For 10 tungsten vacancies, the table gives the defect formation energy and maximum gap near the Fermi level. These are calculated values, obtained with PBEsol in GPAW.

```
crystal    crystal structure                                                                defect  defect formation energy (eV)  max. gap near the Fermi level (eV)
W2SnSe2S4                  –             W vacancy (next to 3 S and 3 Se), sheet, cell of 26 atoms                           4.6                               0.366
WO3                   P2_1/c                             W vacancy (site 1 of 2), cell of 31 atoms                           3.0                               0.674
W3TeS5                     –             W vacancy (next to 5 S and 1 Te), sheet, cell of 26 atoms                           6.0                               0.685
WMoS4                      –                                    W vacancy, sheet, cell of 35 atoms                           7.4                               0.794
WSeS                       –                                    W vacancy, sheet, cell of 35 atoms                           6.2                               0.818
WMo2S6                     –                                    W vacancy, sheet, cell of 35 atoms                           7.5                               0.820
W3SeS5                     –             W vacancy (next to 5 S and 1 Se), sheet, cell of 26 atoms                           6.8                               0.901
WMoO6                   P4mm  W vacancy, −1.6% biaxial strain in the (001) plane, cell of 31 atoms                          18.1                               1.638
SrWO4                 I4_1/a                                           W vacancy, cell of 23 atoms                          17.5                               1.741
ZnWO4                   P2/c                                           W vacancy, cell of 23 atoms                          16.9                               2.373
```

If we compare two crystals, the one with the larger maximum gap near the Fermi level will in most cases also have the higher defect formation energy. One exception: the W vacancy in ZnWO4 has a larger maximum gap near the Fermi level than the W vacancy in WMoO6 (2.373 eV against 1.638 eV), while its defect formation energy is lower (16.9 eV against 18.1 eV). Of all the crystals in the table, the W vacancy in WMoO6 has the highest defect formation energy, 18.1 eV, and the W vacancy in WO3 the lowest, 3.0 eV.

All defects here are neutral. Their energies are given for atoms exchanged with the pure elements.